The minimum direct gap and mean nearest-neighbour distance of 7 crystals that contain phosphorus were computed at the GFN1-xTB level with tblite 0.8.0. The table below collects the results.

```
crystal,structure,minimum direct gap (eV),mean nearest-neighbour distance (Å)
B6P5N,Cm,2.499,1.818
B7P3N4,R3m,1.047,1.670
BP,P-6m2,0.733,1.863
B2AsP,Cm,2.244,1.998
AlB4P5,Cm,1.502,2.029
B8PN7,Pm,4.191,1.585
GaB3P2N2,R3m,0.620,1.737
```

Comparing mean nearest-neighbour distance with minimum direct gap for these crystals gave no clear tendency in either direction. Of all entries, the mean nearest-neighbour distance of AlB4P5 was largest (2.029 Å), and that of B8PN7 was smallest (1.585 Å).